This table covers 14 crystals that contain selenium. It gives their mean nearest-neighbour distance and maximum zone-centre phonon frequency without LO shift, calculated with SevenNet-l3i5. The program was SevenNet 0.13.0.

| crystal | structure | mean nearest-neighbour distance (Å) | max. phonon at Γ, no LO shift (cm⁻¹) |
|---|---|---|---|
| CdHgTeSe | Pmm2 | 2.758 | 160.98 |
| TlBiSeS | C2/m | 2.984 | 203.36 |
| Zn2Pb2Se3S | Pm | 2.550 | 267.93 |
| MgZn3Se4 | R-3m | 2.687 | 240.69 |
| Mg2SeS | P6_3mc | 2.501 | 367.91 |
| Cd2HgSeS2 | P3m1 | 2.593 | 264.14 |
| TiCdCu2Se4 | I-42m | 2.474 | 305.22 |
| ZnCdTeSe | P3m1 | 2.640 | 175.12 |
| ZnHgTeSe | Pmm2 | 2.618 | 175.04 |
| Zn4TeSeS2 | P3m1 | 2.422 | 302.16 |
| Pb7SeS6 | R3m | 2.815 | 225.36 |
| Cu3SeC | Pmmm | 2.109 | 634.23 |
| Sr2Cu2SeSF2 | P4mm | 2.469 | 293.23 |
| BaMgSeO | Pm | 2.298 | 555.33 |

Of all entries, TlBiSeS has the largest mean nearest-neighbour distance: 2.984 Å. At the other end is Cu3SeC, with 2.109 Å. The mean nearest-neighbour distance and the maximum zone-centre phonon frequency without LO shift tend to move in opposite directions. A larger mean nearest-neighbour distance usually comes with a lower maximum zone-centre phonon frequency without LO shift.

Compare Pb7SeS6 and ZnHgTeSe. The mean nearest-neighbour distance of Pb7SeS6 is larger: 2.815 Å against 2.618 Å. But its maximum zone-centre phonon frequency without LO shift is higher: 225.36 cm⁻¹ against 175.04 cm⁻¹. Likewise, the mean nearest-neighbour distance of TlBiSeS, 2.984 Å, is larger than that of CdHgTeSe, 2.758 Å. The maximum zone-centre phonon frequency without LO shift of TlBiSeS is higher, however: 203.36 cm⁻¹ compared with 160.98 cm⁻¹.